Table of distance to the site's neighbours and change in volume per atom for silver-doped crystals

The table gives calculated values for 14 silver-doped crystals. It shows the distance to the site's neighbours and change in volume per atom. We used PBE in GPAW for all of them.

```
crystal	crystal structure	defect	mean distance to neighbours (Å)	change in volume (%)
PbTe	rock salt	Ag-doped, cell of 32 atoms	3.1493	-2.2
LuInAu2	Heusler	Ag-doped, cell of 32 atoms	2.9834	-0.5
LiGa4Ru	P4/mmm	Ag-doped, cell of 24 atoms	2.6998	2.3
CaPdBr6	R-3	Ag-doped, cell of 32 atoms	2.6447	1.0
HfTiSi2	Pmc2_1	Ag-doped, cell of 32 atoms	2.7824	1.0
Fe	bcc	Ag-doped, cell of 32 atoms	2.5611	2.7
CuAsS	Pnma	Ag-doped, cell of 24 atoms	2.5276	2.3
SnPb5Se6	P2/m	Ag-doped, cell of 24 atoms	2.9475	-3.2
Li3Au	Fm-3m	Ag-doped, cell of 32 atoms	2.7800	0.8
MgAl2Ir	Heusler	Ag-doped, cell of 32 atoms	2.6625	0.1
ZnCdSeS	Pmm2	Ag-doped, cell of 32 atoms	2.5762	-0.7
SiGeO4	Cmmm	Ag-doped, cell of 24 atoms	2.0351	5.7
AlCu	P4/mmm	Ag-doped, cell of 32 atoms	2.7616	-0.3
GeO2	P4_2/mnm	Ag-doped, −2% biaxial strain in the (001) plane, cell of 24 atoms	2.0265	2.1
```

Ag-doped SiGeO4 has the largest change in volume per atom in the table, at 5.7 %. Ag-doped SnPb5Se6 has the smallest change in volume per atom, at −3.2 %. There is a trend in the table. Crystals with a larger change in volume per atom tend to have a smaller distance to the site's neighbours. An exception is Ag-doped HfTiSi2. Its change in volume per atom is larger than that of Ag-doped ZnCdSeS, at 1.0 % against −0.7 %. Its distance to the site's neighbours is larger, though, at 2.7824 Å against 2.5762 Å.